### Results for point defects in crystals that contain magnesium: distance to the site's neighbours and substitution energy

Using the unnamed code at the r2SCAN level, we calculated the distance to the site's neighbours and substitution energy of 18 point defects in crystals that contain magnesium. The results are tabulated below.

| crystal | crystal structure | defect | mean distance to neighbours (Å) | substitution energy (eV) |
|---|---|---|---|---|
| MgZnO2 | P3m1 | Ga-doped, cell of 32 atoms | 1.888 | 0.372 |
| Mg2Al3GaO8 | R-3m | Co-doped, cell of 28 atoms | 1.938 | 4.937 |
| Mg3WN4 | Pmn2_1 | Ta-doped, cell of 32 atoms | 1.940 | 0.930 |
| MgInAg2F7 | Imma | Ti-doped, cell of 44 atoms | 1.954 | -3.460 |
| MgCu2O3 | Pmmn | F-doped, cell of 48 atoms | 2.086 | -0.754 |
| Mg2ZnO3 | P-3m1 | Cu-doped, cell of 48 atoms | 2.122 | 4.985 |
| MgZn2O3 | Pmm2 | Y-doped, cell of 48 atoms | 2.136 | -0.571 |
| MgSiN2 | Pna2_1 | Ge-doped, cell of 32 atoms | 2.218 | 7.061 |
| MgO | rock salt | Ge-doped, cell of 54 atoms | 2.234 | 6.048 |
| Mg3Zn3SeS5 | P3m1 | Li-doped, cell of 36 atoms | 2.468 | 0.532 |
| MgZnSe2 | R3m | Ga-doped, cell of 28 atoms | 2.605 | 1.509 |
| MgSe | zinc blende | Ge-doped, cell of 54 atoms | 2.676 | 3.442 |
| Mg2InAgS4 | I-42m | Bi-doped, cell of 40 atoms | 2.775 | 4.681 |
| Ba2MgGa7 | P-4m2 | Sn-doped, cell of 40 atoms | 2.778 | -0.077 |
| BaMg2Ge2 | I4/mmm | Li-doped, cell of 25 atoms | 2.789 | -0.116 |
| Mg4Pd3 | R-3 | Li-doped, cell of 28 atoms | 2.992 | 1.133 |
| Mg6GaSb | Pmm2 | Si-doped, cell of 32 atoms | 3.052 | 0.704 |
| La2Mg17 | R-3m | Lu-doped, cell of 38 atoms | 3.746 | 1.175 |

At 3.746 Å, the distance to the site's neighbours of Lu-doped La2Mg17 is the largest in the set. At the other end, Ga-doped MgZnO2 has a distance to the site's neighbours of 1.888 Å. The distance to the site's neighbours does not appear to follow the substitution energy in any consistent way here. Each defect is neutral, and its energy assumes that atoms are exchanged with the pure elements.